Films that contain oxygen: band gap, electron affinity and ionisation energy

The band gap, electron affinity and ionisation energy given here for 7 films that contain oxygen came from optB88-vdW calculations run in CP2K. Relaxed structures were taken from prior r2SCAN calculations.

| crystal | crystal structure | film | band gap (eV) | electron affinity (eV) | ionisation energy (eV) |
|---|---|---|---|---|---|
| GaCuO2(11-20) | R-3m | 5.9 Å | 0.61 | 4.420 | 5.035 |
| Cs2O(11-20) | R-3m | 6.2 Å | 0.72 | 1.926 | 2.642 |
| SrBi2O6(11-20) | P-31m | 5.6 Å | 0.92 | 6.492 | 7.411 |
| NaSbO3(11-20) | R-3 | 5.3 Å | 2.34 | 4.647 | 6.989 |
| HfTiO4(100) | I-4m2 | 5.8 Å | 2.54 | 4.351 | 6.894 |
| HfO2(001) | Pbca | 5.1 Å | 3.26 | 4.425 | 7.687 |
| NaReO4(001) | I4_1/a | 11.5 Å | 3.53 | 4.825 | 8.352 |

A higher ionisation energy tended to go with a larger band gap in this table. SrBi2O6(11-20) and HfTiO4(100) did not fit this. The ionisation energy of SrBi2O6(11-20) was higher (7.411 eV against 6.894 eV), but its band gap, 0.92 eV, was smaller than the 2.54 eV of HfTiO4(100). Of all entries, NaReO4(001) had the highest ionisation energy, at 8.352 eV, and Cs2O(11-20) the lowest, at 2.642 eV.